The table lists work function, mean nearest-neighbour distance, surface energy and density of states near the Fermi level for 6 films that contain oxygen. We compute all values with PW91 in SIESTA 5.4.2.

| crystal | crystal structure | film | work function (eV) | mean nearest-neighbour distance (Å) | surface energy (J/m²) | DOS within 0.2 eV of the Fermi level (states/eV per atom) |
|---|---|---|---|---|---|---|
| OsO2(001) | rutile | 9.6 Å | 3.92 | 1.9230 | 2.1 | 0.40 |
| MnO2(100) | rutile | 8.9 Å | 6.76 | 1.8548 | 1.0 | 0.28 |
| RuWO4(010) | Cmmm | 13.7 Å | 5.14 | 1.9623 | 1.0 | 0.49 |
| CuO(101) | P4_2/mmc | 7.7 Å | 5.51 | 1.8869 | 0.8 | 0.70 |
| LaCuSbO(100) | P4/nmm | 8.2 Å | 2.81 | 2.4308 | 0.7 | 0.37 |
| Li2NiAuO4(100) | I-4m2 | 10.8 Å | 4.95 | 1.9945 | 0.3 | 0.43 |

The table shows the mean nearest-neighbour distance mostly running against the work function: larger work function, smaller mean nearest-neighbour distance. Not every pair follows the pattern. For RuWO4(010) and OsO2(001), the work functions are 5.14 eV and 3.92 eV, so RuWO4(010) has the larger work function, yet the mean nearest-neighbour distances are 1.9623 Å and 1.9230 Å, and the mean nearest-neighbour distance of RuWO4(010) is the larger one. Among these crystals, LaCuSbO(100) shows the largest mean nearest-neighbour distance (2.4308 Å), while MnO2(100) shows the smallest (1.8548 Å).